The table lists the band gap, lattice parameter c and density of 9 crystals of space group Cm that contain oxygen, calculated with RPBE in SIESTA.

| crystal | band gap (eV) | c (Å) | density (g/cm³) |
|---|---|---|---|
| Mg2CdO3 | 1.48 | 8.14 | 4.0 |
| Zn2CdO3 | 0.50 | 8.14 | 5.7 |
| Mg3ZnCd2O6 | 1.29 | 8.12 | 4.4 |
| MgZnCdO3 | 1.10 | 8.10 | 4.8 |
| Hf2TiSnO8 | 2.88 | 7.95 | 6.4 |
| Hf2WMoO10 | 0.71 | 7.19 | 6.6 |
| Ta3VN4O4 | 1.18 | 6.67 | 7.3 |
| Lu2HfSiO7 | 4.61 | 5.26 | 6.8 |
| Y2HfSiO7 | 4.86 | 5.26 | 4.9 |

In most cases the lattice parameter c is smaller where the density is higher. Hf2WMoO10 deviates from this trend: its density (6.6 g/cm³) exceeds that of Y2HfSiO7 (4.9 g/cm³), yet its lattice parameter c (7.19 Å) is larger than that of Y2HfSiO7 (5.26 Å). The density of Ta3VN4O4, 7.3 g/cm³, is the maximum of the set. The minimum, 4.0 g/cm³, belongs to Mg2CdO3. These calculations do not establish whether all of these crystals can be synthesised. Some are known only as computed structures.